The table below lists the surface energy, minimum direct gap, electron affinity and ionisation energy of 12 films with (010) faces that contain oxygen, calculated with PBE in VASP.

| crystal | crystal structure | film | surface energy (J/m²) | minimum direct gap (eV) | electron affinity (eV) | ionisation energy (eV) |
|---|---|---|---|---|---|---|
| TaGaO4(010) | Pmc2_1 | 15.0 Å | 0.3 | 2.88 | 4.7 | 7.58 |
| HfSiO4(010) | Cmmm | 13.1 Å | 1.1 | 1.64 | 5.5 | 7.18 |
| CaTi2O5(010) | Pmmn | 17.6 Å | 0.6 | 3.12 | 3.9 | 6.68 |
| TaNbO5(010) | Cm | 5.8 Å | 0.6 | 2.56 | 3.7 | 6.23 |
| Nb2O5(010) | Pmmn | 6.5 Å | 0.6 | 2.80 | 3.9 | 5.83 |
| Cd2SnO4(010) | Pbam | 5.1 Å | 0.8 | 0.91 | 4.7 | 5.62 |
| ZnCdO2(010) | Pmc2_1 | 18.2 Å | 0.7 | 0.35 | 5.2 | 5.50 |
| Ca2PbO4(010) | Pbam | 14.9 Å | 1.0 | 1.69 | 3.6 | 5.13 |
| TaAlN2O(010) | Cc | 9.2 Å | 1.5 | 1.36 | 3.8 | 5.07 |
| TaPO(010) | P2_1/c | 5.7 Å | 1.0 | 0.29 | 4.7 | 4.84 |
| La4S5O(010) | Cm | 6.4 Å | 0.7 | 2.14 | 2.5 | 4.57 |
| MgZnO2(010) | C2/m | 4.6 Å | 1.8 | 0.20 | 4.3 | 4.49 |

The highest ionisation energy in the table belongs to TaGaO4(010), at 7.58 eV, while the lowest is that of MgZnO2(010), at 4.49 eV. In most cases, a higher ionisation energy is accompanied by a larger minimum direct gap. Compared with La4S5O(010), Cd2SnO4(010) has the higher ionisation energy (5.62 eV against 4.57 eV) and nevertheless the smaller minimum direct gap (0.91 eV against 2.14 eV), contrary to the tendency. With values of 4.57 eV and 4.49 eV, La4S5O(010) and MgZnO2(010) are nearly alike in ionisation energy, whereas their minimum direct gap of 2.14 eV and 0.20 eV sets them clearly apart.